# Table of volume per atom, elastic constant C13 and elastic constant C12 for crystals of space group P6_3mc

This table collects calculated volume per atom, elastic constant C13 and elastic constant C12 for 13 crystals of space group P6_3mc. The method throughout is r2SCAN, and the program is VASP 6.6.1.

```
crystal	volume per atom (Å³)	C13 (GPa)	C12 (GPa)
AlGaInN3	12.4	97.3	116.0
Si2GeC3	10.8	50.1	106.3
SiSnC2	13.2	62.1	95.2
Ga4SbN3	15.0	81.0	85.6
Ga4SbP3	22.2	30.9	46.6
SiGe	21.3	29.4	45.4
Ga4SbAs3	24.2	26.6	42.1
SiSn	27.2	27.0	38.8
AlGaInSb3	31.2	23.0	33.1
MgCd2Te3	34.8	26.2	32.9
KSnP	29.6	15.9	20.7
KSnAs	31.7	15.8	18.2
KSnSb	36.9	14.1	15.5
```

The highest elastic constant C13 in the table belongs to AlGaInN3 (97.3 GPa). The lowest elastic constant C13 belongs to KSnSb (14.1 GPa). Broadly, the elastic constant C12 follows the elastic constant C13: a higher elastic constant C13 mostly goes with a higher elastic constant C12. Compare Ga4SbN3 with Si2GeC3: the elastic constant C13 of Ga4SbN3 is higher (81.0 GPa against 50.1 GPa), while its elastic constant C12 is lower (85.6 GPa against 106.3 GPa). This runs against the tendency. Averaged over the 3 crystals that contain potassium, the elastic constant C13 is 15.3 GPa, compared with 45.4 GPa for the rest. Consider KSnP 15.9 GPa, KSnAs 15.8 GPa, KSnSb 14.1 GPa. Here one element moves down its group while the rest stay the same, and the elastic constant C13 decreases each time.